Films with (100) faces that contain oxygen and their computed ionisation energy, surface energy, electron affinity and band gap

The table below covers 11 films with (100) faces that contain oxygen. For each one it gives the ionisation energy, surface energy, electron affinity and band gap as I computed them with PBE in VASP 6.6.1.

| crystal | crystal structure | film | ionisation energy (eV) | surface energy (J/m²) | electron affinity (eV) | band gap (eV) |
|---|---|---|---|---|---|---|
| Mg2SnO4(100) | Pbam | 5.2 Å | 6.598 | 1.43 | 4.6 | 2.0 |
| Mg5ZnO6(100) | C2/m | 12.8 Å | 5.083 | 0.87 | 2.0 | 3.1 |
| CsNa2BO3(100) | Pmmn | 8.8 Å | 3.956 | 0.64 | 2.3 | 1.6 |
| LaCuSO(100) | P4/nmm | 6.0 Å | 3.656 | 0.75 | 2.8 | 0.9 |
| GeSnO4(100) | Pmn2_1 | 7.7 Å | 6.627 | 1.63 | 6.2 | 0.4 |
| BaSrZr2O6(100) | I-42m | 11.8 Å | 5.754 | 1.02 | 2.2 | 3.5 |
| Ta2O5(100) | Cmmm | 7.7 Å | 6.448 | 0.58 | 3.9 | 2.6 |
| ZnSnO3(100) | C2/m | 6.3 Å | 6.212 | 0.55 | 5.6 | 0.6 |
| ScGaO3(100) | Pnma | 8.1 Å | 6.250 | 1.33 | 3.8 | 2.4 |
| TaVO5(100) | Pmn2_1 | 9.4 Å | 6.563 | 0.55 | 5.0 | 1.6 |
| Sr2NiMoO6(100) | I4/m | 11.1 Å | 4.965 | 0.90 | 4.8 | 0.2 |

As a rough trend, the entries with a larger band gap have a smaller electron affinity. One case that doesn't fit is Mg2SnO4(100) compared with LaCuSO(100). The band gap of Mg2SnO4(100) is 2.0 eV and that of LaCuSO(100) is 0.9 eV, but the electron affinity of Mg2SnO4(100) (4.6 eV) is larger than the 2.8 eV of LaCuSO(100). I get a mean band gap of 1.0 eV for the 3 crystals that contain tin and 2.0 eV for all others.